Here we look at 17 films with (110) faces. For each one, the electron affinity, minimum direct gap, mean nearest-neighbour distance and surface energy were computed with PBE, using VASP 6.6.1, and the results are collected in the table.

```
crystal          crystal structure    film  electron affinity (eV)  minimum direct gap (eV)  mean nearest-neighbour distance (Å)  surface energy (J/m²)
InCuSe2(110)                 I-42d   4.1 Å                     4.1                      1.2                               2.4584                    0.3
MgZnO2(110)                 P4/mmm   6.4 Å                     3.5                      2.4                               2.1309                    0.7
Cd3Se2S(110)                Cmc2_1   4.2 Å                     3.8                      2.2                               2.5490                    0.2
In2Se3(110)                   Imm2  11.6 Å                     4.8                      1.3                               2.5688                    0.3
MgCdO2(110)                 P4/mmm  11.5 Å                     3.9                      1.8                               2.2096                    0.4
Mg3Zn2O5(110)               I4/mmm   8.6 Å                     3.0                      2.4                               2.1188                    0.8
AlCuTe2(110)                 I-42d  10.8 Å                     4.1                      1.3                               2.5826                    0.3
MgSiN2(110)                  I-42d   6.5 Å                     2.9                      2.6                               1.7854                    2.0
Cs2LiCl3(110)                 Cmcm   8.4 Å                     1.0                      4.3                               2.6754                    0.1
MgPb2Te2Se(110)               I4mm   9.4 Å                     3.8                      1.0                               2.9171                    0.2
BN(110)                zinc blende  16.6 Å                     4.2                      3.0                               1.5454                    2.8
SrCO3(110)                    Pnma  11.2 Å                     2.1                      3.5                               1.5309                    0.5
InAgS2(110)                  I-42d   8.4 Å                     4.6                      1.2                               2.4615                    0.3
Mg3ZnO4(110)                P4/mmm  10.7 Å                     2.5                      2.8                               2.1172                    0.8
Ba2CaMoO6(110)               Fm-3m   6.0 Å                     2.2                      2.5                               2.1080                    0.8
Na2Se(110)            antifluorite   9.7 Å                     2.6                      2.1                               2.8929                    0.3
Pb2TeS(110)                 P4/mmm   9.5 Å                     4.1                      0.3                               3.0024                    0.2
```

Sort the rows by surface energy and the mean nearest-neighbour distance mostly drops as you go, so a higher surface energy usually means a smaller mean nearest-neighbour distance. Not every pair follows this rule. Na2Se(110) has a higher surface energy than Cd3Se2S(110) (0.3 J/m² against 0.2 J/m²), yet its mean nearest-neighbour distance is larger: 2.8929 Å against 2.5490 Å. The largest mean nearest-neighbour distance belongs to Pb2TeS(110) (3.0024 Å), the smallest to SrCO3(110) (1.5309 Å).